A survey of transverse speed of sound, volume per atom and bulk modulus in crystals of space group C2/m

Below, 8 crystals of space group C2/m are compared by their transverse speed of sound, volume per atom and bulk modulus, each calculated with PET-OMat-S as implemented in UPET.

| crystal | transverse speed of sound (km/s) | volume per atom (Å³) | bulk modulus (GPa) |
|---|---|---|---|
| MnRhSb6 | 2.416 | 25.788 | 60 |
| Cd6Te3Se2S | 1.837 | 25.762 | 52 |
| La4C2N5 | 3.259 | 14.562 | 135 |
| Co2Cu4Ag | 2.317 | 12.477 | 140 |
| Hf5SnN6 | 2.715 | 12.379 | 212 |
| Hf3VO8 | 3.531 | 12.115 | 208 |
| Ta2MoC3 | 3.817 | 10.959 | 316 |
| Ti3Ta2NbC6 | 4.560 | 10.768 | 272 |

Of all entries, MnRhSb6 shows the largest volume per atom, 25.788 Å³, and Ti3Ta2NbC6 the smallest, 10.768 Å³. There is a general trend for the bulk modulus to be lower where the volume per atom is larger. Not every crystal follows this pattern. Compare MnRhSb6 and Cd6Te3Se2S, whose volume per atom values are 25.788 Å³ and 25.762 Å³, respectively. Although the volume per atom of MnRhSb6 is larger, its bulk modulus (60 GPa) is higher than that of Cd6Te3Se2S (52 GPa). On average, the volume per atom comes to 12.096 Å³ for the 3 crystals that contain carbon and to 17.704 Å³ for the others.